**Crystals of space group Cm that contain iodine, with lattice parameter b and mean nearest-neighbour distance**

Below are 6 crystals of space group Cm that contain iodine, each with its lattice parameter b and mean nearest-neighbour distance as calculated with vdW-DF-cx in SIESTA.

```
crystal	b (Å)	mean nearest-neighbour distance (Å)
VGaAs2I2	3.7187	2.60
VAlAs2I2	3.7248	2.59
VInAs2I2	3.8067	2.64
ScVAs2I2	3.8136	2.63
GaCuI3Br	3.9475	2.76
LaYC2I2	3.9505	2.31
```

The lattice parameter b ranges from 3.7187 Å for VGaAs2I2 up to 3.9505 Å for LaYC2I2. No clear link between the mean nearest-neighbour distance and the lattice parameter b shows up in these rows.

Calculations of this kind do not show whether all of these crystals can be made, and some of them exist only on paper.